# Calculated phonon-limited resistivity at 300 K, elastic constant C44 and electron–phonon coupling constant of crystals that contain silver

I computed the phonon-limited resistivity at 300 K, elastic constant C44 and electron–phonon coupling constant of 10 crystals that contain silver at the PBEsol level with the unnamed code, and the table below summarizes the values.

| crystal | resistivity from phonons at 300 K (μΩ cm) | C44 (GPa) | electron–phonon coupling λ |
|---|---|---|---|
| AgRhRu2 (P3m1) | 16 | 66.0 | 0.6 |
| CuAg (WC type) | 3 | 39.5 | 0.2 |
| GaAgPtRu (F-43m) | 22 | 76.5 | 0.4 |
| Cu2AgIr (I-4m2) | 28 | 69.7 | 0.2 |
| Ag3Pt (P6_3/mmc) | 3 | 36.7 | 0.1 |
| Ag5Pt3 (R-3m) | 5 | 36.7 | 0.2 |
| AgPdSn2 (P-3m1) | 12 | 47.8 | 0.4 |
| InAg5 (R32) | 5 | 24.1 | 0.2 |
| AgRu3 (I4/mmm) | 25 | 171.0 | 0.8 |
| SrCuAgGe2 (I-4m2) | 12 | 42.9 | 0.3 |

In this set, the elastic constant C44 is highest for AgRu3 and lowest for InAg5. Crystals with a higher elastic constant C44 tend to have a higher phonon-limited resistivity at 300 K as well, although the trend is not without exceptions. The tendency does not hold for CuAg and InAg5. The elastic constant C44 of CuAg is higher (39.5 GPa, against 24.1 GPa for InAg5). Its phonon-limited resistivity at 300 K is lower (3 μΩ cm, against 5 μΩ cm). Averaged over the 3 crystals that contain ruthenium, the elastic constant C44 is 104.5 GPa. For the remaining crystals, the mean is 42.5 GPa.